# Crystals that contain tungsten: formation energy and mean nearest-neighbour distance

Here we have calculated the formation energy and mean nearest-neighbour distance for 18 crystals that contain tungsten, using PBE as the method and VASP as the program, and collected the results in a table. The mean atomic mass in the table is not a result of the calculations. It follows directly from the chemical formula.

| crystal | structure | formation energy (eV/atom) | mean nearest-neighbour distance (Å) | mean atomic mass (u) |
|---|---|---|---|---|
| Ta2W3 | Fmmm | −0.04 | 2.76 | 183 |
| NbW4 | R-3m | −0.06 | 2.76 | 166 |
| W5Mo2 | Fmmm | −0.01 | 2.75 | 159 |
| Ta2W2CN3 | Fmm2 | −0.66 | 2.21 | 98 |
| HfWC2 | Imma | −0.46 | 2.23 | 97 |
| Hf3WSi5Ge3 | P2 | −0.35 | 2.64 | 90 |
| Sr2CuWSe6 | Fm-3m | −0.66 | 2.71 | 90 |
| WPb2O5 | C2/m | −1.75 | 2.00 | 85 |
| WMoSi2Ge2 | Amm2 | −0.20 | 2.64 | 80 |
| Cs2ZrWCl6 | P-3m1 | −1.34 | 2.77 | 75 |
| Ta2NbWS8 | P2/m | −0.75 | 2.42 | 75 |
| BaWO4 | I4_1/a | −2.66 | 1.97 | 64 |
| HfWO5 | Pmn2_1 | −2.65 | 1.90 | 63 |
| WSnO4 | P4/mmm | −1.51 | 2.16 | 61 |
| TaWSi2C4 | P3m1 | 0.11 | 1.95 | 59 |
| CaWO4 | I4_1/a | −2.65 | 1.92 | 48 |
| TiCu2WO6 | R3 | −1.79 | 1.92 | 45 |
| Nb2WO8 | Cmmm | −2.48 | 1.92 | 45 |

- Of all the crystals listed, Cs2ZrWCl6 has the largest mean nearest-neighbour distance (2.77 Å) and HfWO5 the smallest (1.90 Å).
- The mean nearest-neighbour distance and the mean atomic mass generally go up together here: where the mean nearest-neighbour distance is larger, the mean atomic mass is usually higher too.
- We should not expect the rule to hold for every pair. For Cs2ZrWCl6 and Ta2W2CN3, the mean nearest-neighbour distance values are 2.77 Å and 2.21 Å, so Cs2ZrWCl6 has the larger one, but the mean atomic mass values are 75 u and 98 u, and the mean atomic mass of Cs2ZrWCl6 is lower.